## The density and volume per atom of crystals of the Cu3Au type from calculation

Here we turn to 6 crystals of the Cu3Au type. Their density and volume per atom, as listed in the table, come from calculations with revTPSS performed in VASP. Unlike the other columns, the mean atomic mass requires no calculation, since it is fixed by the formula.

```
crystal,density (g/cm³),mean atomic mass (u),volume per atom (Å³)
Ti3Ga,5.7,53.33,15.6
Ti3Al,4.4,42.65,16.1
Ti3In,6.2,64.61,17.4
YSn3,7.4,111.26,25.0
NaSn3,6.1,94.78,25.7
NaBi3,9.2,162.48,29.4
```

Of the crystals listed, NaBi3 has the highest density, at 9.2 g/cm³, and Ti3Al the lowest, at 4.4 g/cm³. Where the density is higher, the mean atomic mass is usually higher too. A comparison of Ti3In with NaSn3 runs the other way. With 6.2 g/cm³ against 6.1 g/cm³, the density of Ti3In is higher, while its mean atomic mass, 64.61 u against 94.78 u, is lower. A mean density of 5.4 g/cm³ holds for the 3 crystals that contain titanium, and one of 7.6 g/cm³ for all other entries. Down the group, the density climbs without interruption: Ti3Al 4.4 g/cm³, Ti3Ga 5.7 g/cm³, Ti3In 6.2 g/cm³.